## Band gap, density and mean nearest-neighbour distance for a set of crystals of space group P3m1 that contain chlorine

Calculated with PBE in Quantum ESPRESSO 7.5, the band gap, density and mean nearest-neighbour distance of 12 crystals of space group P3m1 that contain chlorine are collected in the table below. Mean atomic masses were derived from the formulas, not obtained from the calculations.

```
crystal	band gap (eV)	density (g/cm³)	mean nearest-neighbour distance (Å)	mean atomic mass (u)
NaAu2Br2Cl	0.00	6.899	2.81	102.0
Cd2AsCl	0.00	4.461	2.65	83.8
CdHgPCl	0.00	5.319	2.57	94.9
CdHgAsCl	0.00	5.533	2.64	105.8
CdHgSbCl	0.00	5.441	2.74	117.6
LiAuCl2	1.25	4.815	2.38	68.7
LiCuCl2	1.43	2.884	2.35	35.3
Mg2PCl	1.80	2.165	2.52	28.8
NaAgCl2	1.97	3.700	2.82	50.4
Cs3SbAsCl9	2.51	3.155	2.80	65.3
Cs2ZnCdBr3Cl3	3.28	3.880	2.83	79.0
Na2LiBr2Cl	4.28	2.874	2.84	41.4
```

As a general tendency, a higher mean atomic mass goes with a higher density in this table. Against the tendency, CdHgSbCl shows a higher mean atomic mass than NaAu2Br2Cl (117.6 u vs. 102.0 u), while its density is lower (5.441 g/cm³ vs. 6.899 g/cm³). Why is CdHgSbCl less dense than NaAu2Br2Cl when its atoms are heavier? Each atom takes up more room, 35.9 Å³ against 24.6 Å³, and that accounts for it. Of the crystals in the table, 3 contain mercury. Their mean density is 5.431 g/cm³, compared with 3.870 g/cm³ for the remainder.